Table 1 gives calculated values of degree of spin polarisation near the Fermi level, maximum atomic spin moment and formation energy for 6 crystals of four elements. The calculations used PBE and were run in VASP.

| crystal | structure | degree of spin polarisation (%) | max. spin moment of an atom (μB) | formation energy (eV/atom) |
|---|---|---|---|---|
| CaCrB2O6 | R-3 | 100.0 | 2.1 | -2.43 |
| MnFeAs2O6 | R3m | 100.0 | 3.8 | -1.27 |
| MnFeNi3Pd3 | P-4m2 | 55.0 | 3.6 | -0.10 |
| FeNiPdRh | Pmmm | 18.0 | 3.1 | -0.04 |
| FeCo2SnC | P4/mmm | 4.9 | 1.3 | 0.00 |
| Mn2CuAuAs2 | P-4m2 | 2.4 | 3.4 | 0.02 |

Across the table, the formation energy is highest for Mn2CuAuAs2 and lowest for CaCrB2O6. The two values are 0.02 eV/atom and -2.43 eV/atom. In most cases, a higher formation energy goes with a lower degree of spin polarisation near the Fermi level.

Whether every crystal listed here can be synthesised is not settled by such calculations. Some are known only from theory.